A table of band gaps for crystals that contain indium

Here are the band gaps I calculated for 12 crystals that contain indium, using GLLB-SC as implemented in GPAW 26.7.0. I should add that the structures used here had already been relaxed with PBE+D3(BJ). Unlike the other columns, the mean atomic mass was not calculated but simply taken from the formula.

<table>
<tr><th>crystal</th><th>mean atomic mass (u)</th><th>band gap (eV)</th></tr>
<tr><td>InCuCl4 (P2/m)</td><td>53</td><td>2.623</td></tr>
<tr><td>YInSe2S (R3m)</td><td>79</td><td>2.350</td></tr>
<tr><td>Ga3InS4 (P3m1)</td><td>57</td><td>2.161</td></tr>
<tr><td>Ga6In6TeSe9S2 (P31m)</td><td>84</td><td>1.201</td></tr>
<tr><td>In2SeS (R3m)</td><td>85</td><td>1.171</td></tr>
<tr><td>Ga2In6Se5S3 (P3m1)</td><td>82</td><td>1.098</td></tr>
<tr><td>GaIn3Se3S (P3m1)</td><td>85</td><td>1.073</td></tr>
<tr><td>GaIn3Te2Se2 (Cm)</td><td>103</td><td>0.616</td></tr>
<tr><td>In2TeSe (Cm)</td><td>109</td><td>0.599</td></tr>
<tr><td>InTe (P6_3/mmc)</td><td>121</td><td>0.544</td></tr>
<tr><td>InTe (P-6m2)</td><td>121</td><td>0.540</td></tr>
<tr><td>GaInTeSe (P3m1)</td><td>98</td><td>0.470</td></tr>
</table>

The band gap ranges from 0.470 eV for GaInTeSe up to 2.623 eV for InCuCl4. The mean atomic mass and the band gap broadly run against each other here, so that a higher mean atomic mass usually comes with a smaller band gap. An example that does not follow the pattern is In2TeSe, whose mean atomic mass of 109 u exceeds the 98 u of GaInTeSe, while the band gap of In2TeSe (0.599 eV) is larger than that of GaInTeSe (0.470 eV). Calculations of this kind don't show whether all of these crystals can actually be made, and some of them exist only on paper.